Calculated densities of states near the Fermi level of crystals that contain lead

GPAW 26.7.0 calculations with r2SCAN supplied the densities of states near the Fermi level of the 8 crystals that contain lead tabulated below. Being fixed by the formula, the mean atomic mass is listed for reference and was not calculated.

| crystal | structure | mean atomic mass (u) | DOS within 0.2 eV of the Fermi level (states/eV per atom) |
|---|---|---|---|
| HfPb | CsCl type | 192.84 | 1.11 |
| CoPb | P6/mmm | 133.07 | 0.60 |
| In5Pb3 | C222 | 149.46 | 0.48 |
| PtPbTeSe | P4/mmm | 152.21 | 0.41 |
| ZnPbSe2 | P4mm | 107.63 | 0.19 |
| Sr2NbPbO6 | Fm-3m | 57.13 | 0.18 |
| Ga2PbH2 | P-3m1 | 69.73 | 0.15 |
| Ge2PbC3 | P3m1 | 64.75 | 0.13 |

- A higher density of states near the Fermi level goes, on the whole, with a higher mean atomic mass.
- Against the trend, CoPb combines a higher density of states near the Fermi level than PtPbTeSe (0.60 states/eV per atom versus 0.41 states/eV per atom) with a lower mean atomic mass (133.07 u versus 152.21 u).
- Of the crystals listed, HfPb has the highest density of states near the Fermi level, 1.11 states/eV per atom, and Ge2PbC3 the lowest, 0.13 states/eV per atom.